For each of 7 films that contain oxygen, the table records the electron affinity, mean nearest-neighbour distance, surface energy and band gap as calculated with PBE+D4 in CP2K 2026.2.

<table>
<tr><th>crystal</th><th>crystal structure</th><th>film</th><th>electron affinity (eV)</th><th>mean nearest-neighbour distance (Å)</th><th>surface energy (J/m²)</th><th>band gap (eV)</th></tr>
<tr><td>SiO2(001)</td><td>rutile</td><td>6.7 Å</td><td>4.7</td><td>1.7103</td><td>3.2</td><td>2.335</td></tr>
<tr><td>Bi2TeO2(101)</td><td>I4/mmm</td><td>7.7 Å</td><td>3.3</td><td>2.3954</td><td>0.7</td><td>0.940</td></tr>
<tr><td>Bi2SeO2(101)</td><td>I4/mmm</td><td>7.5 Å</td><td>3.0</td><td>2.3440</td><td>0.7</td><td>1.720</td></tr>
<tr><td>CaSO4(110)</td><td>F-43m</td><td>6.0 Å</td><td>2.4</td><td>1.6209</td><td>0.2</td><td>5.011</td></tr>
<tr><td>KBrO3(11-20)</td><td>R3m</td><td>5.9 Å</td><td>2.4</td><td>1.9153</td><td>0.2</td><td>4.186</td></tr>
<tr><td>MgO(11-20)</td><td>P6_3/mmc</td><td>5.2 Å</td><td>2.3</td><td>2.0012</td><td>1.3</td><td>2.859</td></tr>
<tr><td>Al2O3(0001)</td><td>R-3c</td><td>4.3 Å</td><td>1.9</td><td>1.7418</td><td>2.2</td><td>3.574</td></tr>
</table>

In this table the largest band gap belongs to CaSO4(110) (5.011 eV) and the smallest to Bi2TeO2(101) (0.940 eV). As a rule, though not without exceptions, the crystals whose mean nearest-neighbour distance is larger have the smaller band gap. The tendency does not hold for KBrO3(11-20) and SiO2(001). With a mean nearest-neighbour distance of 1.9153 Å, KBrO3(11-20) exceeds SiO2(001) (1.7103 Å), while its band gap of 4.186 eV is larger than the 2.335 eV of SiO2(001).